The table below gives the net spin moment per atom and degree of spin polarisation near the Fermi level of 9 crystals of two elements, as calculated with r2SCAN in the unnamed code. It should be understood that the mean atomic mass follows from the formula and is not a calculated result.

```
crystal             mean atomic mass (u)  net moment per atom (μB)  degree of spin polarisation (%)
TiSi2 (fluorite)                   34.68                       0.2                            31.12
Mn3Fe (Cu3Au type)                 55.16                       3.5                            55.04
FeCu3 (Cu3Au type)                 61.62                       0.8                            74.27
FeMo (CsCl type)                   75.90                       1.1                            15.17
GdB6 (Pm-3m)                       31.73                       1.0                            22.59
GdCu5 (P6/mmm)                     79.16                       1.3                            12.36
NdB6 (Pm-3m)                       29.87                       0.5                            87.45
Fe4C (Pm-3m)                       47.08                       2.1                            65.01
CoSn (NiAs type)                   88.82                       0.5                             3.45
```

Crystals with a higher mean atomic mass tend, on the whole, to have a lower degree of spin polarisation near the Fermi level. An exception is found in FeCu3 and GdB6. The mean atomic mass of FeCu3 is higher (61.62 u against 31.73 u), but its degree of spin polarisation near the Fermi level, at 74.27 %, is higher than that of GdB6, at 22.59 %. The highest degree of spin polarisation near the Fermi level in the table belongs to NdB6 (87.45 %). The lowest is that of CoSn (3.45 %).